Fermi velocity and minimum optical phonon frequency in crystals that contain molybdenum

Below are 14 crystals that contain molybdenum. For each, the table gives Fermi velocity and minimum optical phonon frequency, calculated with PBEsol in the unnamed code.

\begin{tabular}{lrr}
\hline
crystal & mean Fermi velocity (×10⁵ m/s) & min. optical phonon at Γ (cm⁻¹) \\
\hline
AlMoC2 (P-6m2) & 7.7 & 230.6 \\
WMo (Cmme) & 7.4 & 104.5 \\
NbMoN2 (P-3m1) & 6.2 & 198.4 \\
Nb3Mo (Fm-3m) & 5.9 & 191.9 \\
WMoB (P3m1) & 5.8 & 177.6 \\
TiMo2 (I4/mmm) & 5.0 & 223.2 \\
MoSiC (I4mm) & 4.8 & 122.2 \\
CrMoN2 (P-3m1) & 4.6 & 183.2 \\
MoPb2 (I4/mmm) & 4.1 & 98.5 \\
TiTaMo2 (P2/m) & 4.0 & 139.3 \\
TiTaMo2 (Cmm2) & 3.8 & 90.4 \\
TaAlWMo (F-43m) & 3.6 & 104.9 \\
TiCo2Mo (Cmmm) & 3.4 & 76.7 \\
MoGeC2 (R3m) & 3.3 & 96.2 \\
\hline
\end{tabular}

Fermi velocity and minimum optical phonon frequency tend to move together. Where the Fermi velocity is higher, the minimum optical phonon frequency is mostly higher. WMo goes against this. Its Fermi velocity is higher than that of CrMoN2, 7.4 ×10⁵ m/s against 4.6 ×10⁵ m/s. Yet its minimum optical phonon frequency is lower: 104.5 cm⁻¹ against 183.2 cm⁻¹. Fermi velocity spans from 3.3 ×10⁵ m/s for MoGeC2 to 7.7 ×10⁵ m/s for AlMoC2. So AlMoC2 has the highest Fermi velocity and MoGeC2 the lowest Fermi velocity.